Computed longitudinal speed of sound, minimum optical phonon frequency, bulk modulus and transverse speed of sound across crystals of space group Pm-3m

Each of the 10 crystals of space group Pm-3m in the table was calculated with PBE in VASP, and the columns give the resulting longitudinal speed of sound, minimum optical phonon frequency, bulk modulus and transverse speed of sound.

| crystal | longitudinal speed of sound (km/s) | min. optical phonon at Γ (cm⁻¹) | bulk modulus (GPa) | transverse speed of sound (km/s) |
|---|---|---|---|---|
| Ti3TaC4 | 8.465 | 209.35 | 271 | 5.12 |
| CeB6 | 8.213 | 173.20 | 171 | 4.93 |
| TiGa3N4 | 7.255 | 141.24 | 204 | 4.01 |
| Mg3CdO4 | 7.352 | 138.87 | 143 | 4.22 |
| LiCo3C | 6.973 | 129.47 | 183 | 3.83 |
| Ti3InN4 | 8.278 | 128.26 | 237 | 4.74 |
| K8SeS3 | 3.990 | 64.65 | 18 | 2.22 |
| CsK3Cl4 | 3.361 | 35.12 | 15 | 1.87 |
| Sc3GaGe | 5.411 | -53.76 | 58 | 3.17 |
| Ca3ZnO4 | 7.335 | -168.20 | 113 | 4.33 |

- As a tendency, the minimum optical phonon frequency grows with the bulk modulus across these crystals.
- Against this tendency, Ti3InN4 combines a higher bulk modulus than CeB6 (237 GPa against 171 GPa) with a minimum optical phonon frequency that is lower (128.26 cm⁻¹ against 173.20 cm⁻¹).
- A further exception is Ca3ZnO4, which has a higher bulk modulus than K8SeS3 (113 GPa against 18 GPa) but a lower minimum optical phonon frequency (-168.20 cm⁻¹ against 64.65 cm⁻¹).
- Averaged over the 3 crystals that contain titanium, the minimum optical phonon frequency is 159.62 cm⁻¹, compared with 45.62 cm⁻¹ for the rest.
- Of all entries, Ti3TaC4 has the highest minimum optical phonon frequency, 209.35 cm⁻¹, and Ca3ZnO4 the lowest, -168.20 cm⁻¹.

Entries with a negative sign represent imaginary phonon frequencies. Their presence means the structure, in this form, is not dynamically stable.